## Point defects in crystals that contain oxygen and their calculated change in volume per atom, distance to the site's neighbours and density of states near the Fermi level

Each row is one of 8 point defects in crystals that contain oxygen, and the columns give the change in volume per atom, distance to the site's neighbours and density of states near the Fermi level. The numbers are calculated, using PBE as implemented in CP2K 2026.2.

```
crystal    crystal structure                      defect  change in volume (%)  mean distance to neighbours (Å)  DOS within 0.4 eV of the Fermi level (states/eV per atom)
RhIrO4                Pmn2_1                     6.25% N                 0.123                             1.92                                                      0.491
RuO2                P4_2/mnm  Al-doped, cell of 24 atoms                -1.672                             1.92                                                      0.683
WO2                   rutile                     6.25% N                 0.745                             1.95                                                      0.321
TiRuO4               P-42_1m                     6.25% N                 1.303                             2.08                                                      0.523
BaSrNb2O6              Fm-3m   H-doped, cell of 30 atoms                 0.107                             2.08                                                      0.312
Cu2SeO                 P-4m2                       25% F                 2.311                             2.13                                                      0.416
Ti2NbWO8                  Pm                     12.5% F                 2.661                             2.18                                                      0.522
TaWO4                   Cmmm                      25% Cl                16.688                             2.52                                                      0.428
```

The density of states near the Fermi level is highest for Al-doped RuO2 (0.683 states/eV per atom) and lowest for H-doped BaSrNb2O6 (0.312 states/eV per atom). Sorting by distance to the site's neighbours tells you little about the density of states near the Fermi level. The two don't follow each other in any obvious way in this set.